# Computed change in volume per atom and distance to the site's neighbours of chlorine-doped crystals

Here are the calculated change in volume per atom and distance to the site's neighbours for 13 chlorine-doped crystals, obtained with GFN1-xTB in tblite 0.8.0.

| crystal | crystal structure | defect | change in volume (%) | mean distance to neighbours (Å) |
|---|---|---|---|---|
| MoS2 | P6_3/mmc | Cl-doped, +1.5% biaxial strain in the (0001) plane, cell of 24 atoms | 3.41 | 2.86 |
| InAs | zinc blende | Cl-doped, cell of 32 atoms | 1.63 | 2.78 |
| Nb3S4 | P6_3/m | Cl-doped, cell of 28 atoms | 2.20 | 2.75 |
| ZrSe2 | CdI2 type | Cl-doped, +0.75% biaxial strain in the (0001) plane, cell of 27 atoms | 0.21 | 2.74 |
| WS2 | P6_3/mmc | Cl-doped, +2.4% biaxial strain in the (0001) plane, cell of 24 atoms | 0.63 | 2.62 |
| WSeS | P-6m2 | Cl-doped, cell of 24 atoms | 1.67 | 2.61 |
| BeTe | zinc blende | Cl-doped, cell of 54 atoms | 0.45 | 2.60 |
| NbMoS4 | P-6m2 | Cl-doped, cell of 24 atoms | 1.19 | 2.58 |
| W2Se3S | P3m1 | Cl-doped, cell of 24 atoms | 0.25 | 2.56 |
| PtS | P4_2/mmc | Cl-doped, −0.75% biaxial strain in the (001) plane, cell of 32 atoms | 0.75 | 2.42 |
| BAs | zinc blende | Cl-doped, cell of 54 atoms | 1.66 | 2.39 |
| Ti4CN3 | R-3m | Cl-doped, cell of 32 atoms | 3.24 | 2.33 |
| BP | wurtzite | Cl-doped, cell of 72 atoms | 1.26 | 2.32 |

The change in volume per atom does not follow the distance to the site's neighbours in any clear way in this set. Cl-doped MoS2 has the largest distance to the site's neighbours in the table (2.86 Å). The smallest distance to the site's neighbours belongs to Cl-doped BP (2.32 Å).